Computed densities of states near the Fermi level for crystals that contain germanium

For 8 crystals that contain germanium, the following table gives the densities of states near the Fermi level as calculated with LAK in VASP. Before these calculations, all structures were relaxed with r2SCAN. We did not calculate the mean atomic mass. It is simply worked out from the chemical formula.

```
crystal	DOS within 0.2 eV of the Fermi level (states/eV per atom)	mean atomic mass (u)
InCuGe (half-Heusler)	0.20	83.67
Si3Ge4C (R3m)	0.04	48.35
MgZnGeSb2 (P-6m2)	0.33	81.17
ZnAl2GeO6 (P4/mmm)	0.16	28.80
Si4GeC3 (Amm2)	0.09	27.63
CuGe4Te2Se3 (I4mm)	0.36	84.62
Co2Ge (P6_3/mmc)	0.82	63.50
W2Ge (P-31m)	0.43	146.77
```

A higher mean atomic mass mostly goes with a higher density of states near the Fermi level here, although the trend is not strict. InCuGe goes against this: its mean atomic mass is higher than that of Co2Ge (83.67 u against 63.50 u), yet its density of states near the Fermi level is lower (0.20 states/eV per atom against 0.82 states/eV per atom). Of all the crystals in the table, Co2Ge has the highest density of states near the Fermi level at 0.82 states/eV per atom, while Si3Ge4C has the lowest density of states near the Fermi level at 0.04 states/eV per atom.